**Calculated mean nearest-neighbour distance, electron affinity and ionisation energy for films with (110) faces**

The table below lists the mean nearest-neighbour distance, electron affinity and ionisation energy of 9 films with (110) faces, all of which I calculated with r2SCAN+rVV10 in the unnamed code.

```
crystal        crystal structure    film  mean nearest-neighbour distance (Å)  electron affinity (eV)  ionisation energy (eV)
PbSe(110)              rock salt  13.2 Å                                2.878                    3.61                    4.77
HfNiGe(110)         half-Heusler  12.3 Å                                2.459                    4.09                    4.23
Ba2YNbO6(110)              Fm-3m   9.0 Å                                2.149                    2.90                    5.52
ScN(110)             zinc blende   5.1 Å                                2.035                    2.20                    3.61
Cs2SiF6(110)               Fm-3m   9.4 Å                                1.998                    0.86                    8.26
Cu4SeO(110)                P-43m  13.2 Å                                1.964                    4.76                    5.28
BP(110)              zinc blende  11.3 Å                                1.933                    5.30                    5.77
TiO2(110)               I4_1/amd   9.3 Å                                1.861                    4.34                    6.99
LuVO4(110)              I4_1/amd  10.0 Å                                1.788                    4.88                    7.93
```

On the whole, the mean nearest-neighbour distance is smaller where the ionisation energy is higher. The mean nearest-neighbour distance of PbSe(110) is larger than that of ScN(110) (2.878 Å against 2.035 Å), even though PbSe(110) has the higher ionisation energy (4.77 eV against 3.61 eV). I also find the tendency broken by Cs2SiF6(110) and BP(110). The ionisation energy of Cs2SiF6(110) is higher, 8.26 eV compared with 5.77 eV for BP(110), but its mean nearest-neighbour distance is larger, at 1.998 Å against 1.933 Å. The highest ionisation energy in the table belongs to Cs2SiF6(110) (8.26 eV), the lowest to ScN(110) (3.61 eV).